Here 10 sheets that contain boron appear with their ionisation energy, electron affinity, band gap and in-plane Young's modulus, each computed with PBEsol using VASP.

```
crystal  ionisation energy (eV)  electron affinity (eV)  band gap (eV)  in-plane Young's modulus (N/m)
BP                        5.167                     4.3            0.9                             136
AlBSb2                    4.867                     4.2            0.7                              57
B6P5N                     5.194                     4.0            1.2                             147
Al3BP4                    5.359                     3.9            1.4                              69
AlBP2                     5.309                     3.7            1.6                              82
B3P2N                     4.448                     3.6            0.8                             164
B3PN2                     4.715                     2.7            2.0                             209
Al3BN4                    5.439                     2.4            3.0                             135
B6PN5                     5.344                     2.1            3.2                             234
AlB2N3                    5.507                     1.6            3.9                             185
```

In most pairs of crystals, the one with the larger band gap also has the higher ionisation energy. B3PN2 and B6P5N go against this tendency: B3PN2 has the larger band gap (2.0 eV against 1.2 eV), yet its ionisation energy is lower (4.715 eV against 5.194 eV).